**Results for crystals of two elements: net spin moment per atom and density**

For 14 crystals of two elements, the net spin moment per atom and density were calculated with WC using Quantum ESPRESSO. The results are tabulated below.

| crystal | net moment per atom (μB) | density (g/cm³) |
|---|---|---|
| FePt3 (Cu3Au type) | 1.068 | 18.398 |
| FeCo (CsCl type) | 2.253 | 8.636 |
| MnAl (CsCl type) | 0.935 | 5.483 |
| FeN (rock salt) | 0.899 | 7.317 |
| Co3Tc (Cu3Au type) | 0.306 | 10.394 |
| MnNi3 (Cu3Au type) | 1.159 | 8.869 |
| AlFe3 (Cu3Au type) | 1.713 | 6.893 |
| FeRh (CsCl type) | 2.119 | 10.031 |
| CoO (R-3m) | 0.000 | 7.062 |
| FeO (rock salt) | 2.000 | 6.221 |
| MnZn (CsCl type) | 1.397 | 7.864 |
| HfV (WC type) | 0.609 | 10.603 |
| NiPt (R-3m) | 0.492 | 16.117 |
| CoPt (R-3m) | 1.071 | 16.051 |

At the top of the range for net spin moment per atom stood FeCo with 2.253 μB, and at the bottom stood CoO with 0.000 μB. In this table, knowing the density of a crystal said little about its net spin moment per atom. Averaged over the 6 crystals that contain iron, the net spin moment per atom was 1.675 μB, against 0.746 μB for the rest.